Set out below are the mean nearest-neighbour distance and work function of 12 films that contain tungsten. Every value was calculated with the unnamed code, using PBEsol.

```
crystal	crystal structure	film	mean nearest-neighbour distance (Å)	work function (eV)
MnW(010)	Cmm2	4.2 Å	2.458	4.824
W3Mo(010)	Cmmm	6.7 Å	2.667	4.876
TaWSi4(010)	Cmmm	15.9 Å	2.575	4.274
Ta4W(100)	I4/m	7.3 Å	2.702	4.086
Ta5RuW4(110)	–	9 Å, Ru at the surface	2.691	4.800
TaW6(001)	C2/m	7.0 Å	2.618	4.138
TiWC2(11-20)	–	8 Å, Ti at the surface	2.077	4.203
WMo(010)	Pmm2	20.0 Å	2.688	4.775
NbWO4(010)	Cmmm	7.0 Å	1.946	5.236
TaWMo(100)	I4mm	7.9 Å	2.628	4.144
WMo5(100)	P2/m	8.1 Å	2.561	4.137
W4Mo(0001)	R-3m	4.5 Å	2.478	4.040
```

Of the crystals in the table, NbWO4(010) has the largest work function, at 5.236 eV, and W4Mo(0001) the smallest, at 4.040 eV. One looks in vain here for a systematic link between the mean nearest-neighbour distance and the work function.